# Table of gap between filled and empty levels and defect formation energy for point defects in crystals that contain molybdenum

This section collects gap between filled and empty levels and defect formation energy for 8 point defects in crystals that contain molybdenum. All values are my own rVV10 results from the unnamed code.

| crystal | crystal structure | defect | gap between filled and empty levels (eV) | defect formation energy (eV) |
|---|---|---|---|---|
| MoTe2 | R3m | Te vacancy (site 1 of 2), cell of 35 atoms | 0.45 | 2.205 |
| WMo3Te8 | Imm2 | Te vacancy (site 3 of 4), cell of 23 atoms | 0.13 | 2.724 |
| WMo3Te7S | Cm | Te vacancy (site 3 of 7), cell of 23 atoms | 0.00 | 2.852 |
| WMoTe4 | P-6m2 | W interstitial, cell of 25 atoms | 0.00 | 3.226 |
| WMoO6 | Pm | O vacancy (site 1 of 6), cell of 31 atoms | 0.00 | 2.911 |
| WMoSe3S | Pmn2_1 | Mo-on-S antisite, cell of 24 atoms | 0.00 | 5.338 |
| Mo2TeS3 | P3m1 | Mo-on-Te antisite, cell of 24 atoms | 0.00 | 3.309 |
| Mo2Te3Se | P3m1 | Se-on-Mo antisite (next to 3 Se and 3 Te), cell of 24 atoms | 0.00 | 4.148 |

The Mo-on-S antisite in WMoSe3S has the highest defect formation energy in the table, at 5.338 eV, and the Te vacancy in MoTe2 the lowest, at 2.205 eV. I see a general tendency for the defect formation energy to decrease as the gap between filled and empty levels increases.